The table lists the formation energy and band gap of 13 crystals of space group Cmc2_1 that contain arsenic. All values come from calculations with PBEsol in GPAW.

```
crystal   formation energy (eV/atom)  band gap (eV)
GaB2As3                       -0.030           0.80
In3Sb2As                      -0.111           0.00
In3SbAs2                      -0.150           0.00
AlIn2As3                      -0.274           0.39
NiAs                          -0.325           0.00
Al2InAs3                      -0.352           1.14
Al3As2P                       -0.475           1.70
MoAsP                         -0.485           0.00
Si2As2O                       -0.663           0.99
RbYCdAs2                      -0.691           0.79
Ba2PbAs2                      -0.843           0.16
Ba2CdAs2                      -0.945           0.42
BaCa2As2                      -1.138           0.61
```

No clear pattern connects the formation energies in this table with the band gaps. The mean band gap is 1.08 eV for the 3 crystals that contain aluminium and 0.38 eV for all other entries.